We calculate the Poisson's ratio, Debye temperature and volume per atom of 12 crystals of space group Cm with SevenNet-0, using SevenNet, and collect the values in the table below. The mean atomic mass column derives from the formula of each crystal, not from the calculations.

```
crystal      Poisson's ratio  elastic Debye temperature (K)  volume per atom (Å³)  mean atomic mass (u)
In2Se2S                 0.24                            158                 30.37                  83.9
Si5Sn7                  0.37                            185                 28.85                  80.9
Mg5Se2S3                0.33                            319                 24.60                  37.6
Si4Ge5Sn                0.33                            279                 23.10                  59.4
Al6Ga2SbP7              0.32                            384                 21.69                  40.0
Zr2HfTiSi8              0.33                            411                 16.17                  52.8
BaSrHfTiO6              0.25                            469                 13.86                  54.7
CoNi4Pt3Si8             0.39                            307                 13.38                  69.0
NiCu3Pt2                0.37                            288                 13.03                 106.6
MgZn6O7                 0.36                            397                 12.40                  37.8
YSc4Al2N7               0.27                            724                 11.25                  30.1
Si5C7                   0.26                            861                  9.67                  18.7
```

Of all entries, Si5C7 reaches the highest Debye temperature (861 K), while In2Se2S shows the lowest (158 K). Where the mean atomic mass is higher, the Debye temperature is mostly lower.

The tendency does not hold between BaSrHfTiO6 and Mg5Se2S3: the mean atomic mass is 54.7 u for BaSrHfTiO6 and 37.6 u for Mg5Se2S3, but the Debye temperature is 469 K for BaSrHfTiO6 and 319 K for Mg5Se2S3, so BaSrHfTiO6 has the higher Debye temperature. Another exception involves NiCu3Pt2 and Si5Sn7. The mean atomic mass of NiCu3Pt2 is higher than that of Si5Sn7, at 106.6 u versus 80.9 u, but its Debye temperature of 288 K is higher than the 185 K of Si5Sn7.